**Calculated volume per atom, effective electron mass and minimum direct gap of crystals that contain carbon**

The table below lists the volume per atom, effective electron mass and minimum direct gap of 7 crystals that contain carbon, all calculated with BLYP in VASP 6.6.1.

```
crystal,volume per atom (Å³),electron mass (mₑ),minimum direct gap (eV)
MgCN2 (R-3m),11.395,0.923,4.68
TiSiC2 (R3m),12.202,0.725,1.39
HfSiC2 (R3m),13.731,0.628,1.35
TiSiC2 (P-4m2),12.229,0.532,0.47
ZrSiC2 (R3m),13.944,0.514,1.11
GeSiC2 (R3m),11.796,0.337,2.97
LiGaC (half-Heusler),10.763,0.315,1.37
```

A larger minimum direct gap usually goes together with a smaller volume per atom in this table. Not every pair follows this rule. With 2.97 eV against 1.37 eV, GeSiC2 has a larger minimum direct gap than LiGaC, but its volume per atom is larger: 11.796 Å³ compared with 10.763 Å³.

Although HfSiC2 and LiGaC are almost equal in minimum direct gap, at 1.35 eV and 1.37 eV, their volume per atom differs markedly: 13.731 Å³ against 10.763 Å³. Of all the entries, LiGaC shows the smallest volume per atom and ZrSiC2 the largest, with values of 10.763 Å³ and 13.944 Å³ respectively.